The following table gives calculated values of elastic constant C11, elastic constant C13 and Debye temperature for 9 crystals of space group P-4m2. The calculations were carried out in UPET at the PET-MAD-S 1.6 level.

| crystal | C11 (GPa) | C13 (GPa) | elastic Debye temperature (K) |
|---|---|---|---|
| GaAlN2 | 400 | 152 | 753.41 |
| MoSiC2 | 273 | 170 | 482.68 |
| GaAlP2 | 153 | 58 | 467.33 |
| InBAsP | 142 | 67 | 381.69 |
| GaAlAs2 | 128 | 49 | 347.88 |
| GaCuSe2 | 109 | 53 | 270.64 |
| Ga3AgAs2Te2 | 94 | 40 | 233.12 |
| GaAlSb2 | 91 | 38 | 253.87 |
| GaInBiAs | 80 | 36 | 206.86 |

The Debye temperature spans a range from 206.86 K for GaInBiAs up to 753.41 K for GaAlN2. On the whole, the elastic constant C11 is higher where the Debye temperature is higher, even if not every pair of crystals follows this pattern. Not all crystals follow the trend, as GaAlSb2 and Ga3AgAs2Te2 show. The Debye temperature is higher for GaAlSb2 (253.87 K versus 233.12 K), but the elastic constant C11 of GaAlSb2, 91 GPa, is lower than that of Ga3AgAs2Te2, 94 GPa.